### Comparing lattice parameter a and elastic constant C11 across crystals of space group P31m that contain arsenic

For 9 crystals of space group P31m that contain arsenic, the lattice parameter a and elastic constant C11 were calculated with SevenNet-l3i5. The calculations were done in SevenNet. The table shows the results.

```
crystal      a (Å)  C11 (GPa)
Al6AsN5     5.6536        273
In6AsN5     6.4159        154
Sc6AsN5     6.3569        153
Ga5InAs6    7.1351         93
Ga6Sb3As2P  7.2389         80
In6Sb3As2P  7.7991         66
K3As5O9     8.4524         25
Rb3As5O9    8.5196         23
Tl3As5O9    8.7900          6
```

In most cases, a higher elastic constant C11 goes with a smaller lattice parameter a. Comparing In6AsN5 and Sc6AsN5 shows an exception. The elastic constant C11 is higher for In6AsN5 (154 GPa) than for Sc6AsN5 (153 GPa). The lattice parameter a, however, is larger for In6AsN5 (6.4159 Å) than for Sc6AsN5 (6.3569 Å). The lattice parameter a ranges from 5.6536 Å for Al6AsN5 to 8.7900 Å for Tl3As5O9. The 3 crystals that contain nitrogen have a mean lattice parameter a of 6.1421 Å. The other crystals have a mean lattice parameter a of 7.9892 Å.